Density, Fermi velocity, mean nearest-neighbour distance and density of states near the Fermi level of crystals of space group P4/mmm

The table lists density, Fermi velocity, mean nearest-neighbour distance and density of states near the Fermi level for 8 crystals of space group P4/mmm. All values were calculated with PBEsol in Quantum ESPRESSO.

| crystal | density (g/cm³) | mean Fermi velocity (×10⁵ m/s) | mean nearest-neighbour distance (Å) | DOS within 0.2 eV of the Fermi level (states/eV per atom) |
|---|---|---|---|---|
| Zr2CO | 7.168 | 7.50 | 2.297 | 0.358 |
| HgZnTe2 | 8.631 | 8.49 | 2.907 | 0.413 |
| Al2Rh | 5.242 | 7.34 | 2.530 | 0.414 |
| NbTeF2 | 4.879 | 4.65 | 2.189 | 0.561 |
| Ti2MnFe | 6.825 | 3.84 | 2.536 | 0.644 |
| Hf2CoCu | 12.752 | 3.89 | 2.727 | 0.823 |
| Ta2CoCu | 14.385 | 4.17 | 2.688 | 0.911 |
| V2MnNi | 7.729 | 2.35 | 2.458 | 1.286 |

On the whole, density of states near the Fermi level runs against Fermi velocity: where the Fermi velocity is higher, the density of states near the Fermi level tends to be lower. The trend does not hold for Ta2CoCu and Ti2MnFe. Although the Fermi velocity of Ta2CoCu is higher (4.17 ×10⁵ m/s versus 3.84 ×10⁵ m/s), its density of states near the Fermi level is higher (0.911 states/eV per atom versus 0.644 states/eV per atom).